### Calculated minimum optical phonon frequency, mean nearest-neighbour distance and maximum zone-centre phonon frequency without LO shift for crystals of space group P-6m2

The table lists the minimum optical phonon frequency, mean nearest-neighbour distance and maximum zone-centre phonon frequency without LO shift of 14 crystals of space group P-6m2, calculated with r2SCAN+rVV10 in the unnamed plane-wave code.

| crystal | min. optical phonon at Γ (cm⁻¹) | mean nearest-neighbour distance (Å) | max. phonon at Γ, no LO shift (cm⁻¹) |
|---|---|---|---|
| InTe | 16.9 | 2.8125 | 206.25 |
| NbMoTe4 | 23.1 | 2.7609 | 278.85 |
| TaNbP2 | 188.3 | 2.5322 | 402.69 |
| W3MoO8 | 17.3 | 2.0312 | 749.98 |
| NbMoS4 | 27.1 | 2.4391 | 450.12 |
| NbWS4 | 25.3 | 2.4397 | 420.67 |
| TiMoTe4 | 21.9 | 2.7505 | 293.26 |
| InSe | 18.2 | 2.6439 | 228.47 |
| ScAlIn2O6 | 85.6 | 1.9965 | 764.59 |
| Y2ScAlO6 | 105.5 | 2.0075 | 852.97 |
| GaInSeS | 19.6 | 2.4943 | 325.69 |
| TiNbS4 | 26.2 | 2.4569 | 399.29 |
| ScAlGa2O6 | 59.4 | 1.9454 | 846.20 |
| ZrWTe2S2 | 21.8 | 2.6879 | 408.43 |

The mean nearest-neighbour distance ranges from 1.9454 Å for ScAlGa2O6 to 2.8125 Å for InTe. There is a tendency for the mean nearest-neighbour distance to be smaller when the maximum zone-centre phonon frequency without LO shift is higher. ZrWTe2S2 and GaInSeS go against this tendency. ZrWTe2S2 has the higher maximum zone-centre phonon frequency without LO shift (408.43 cm⁻¹ against 325.69 cm⁻¹), yet its mean nearest-neighbour distance is larger: 2.6879 Å against 2.4943 Å.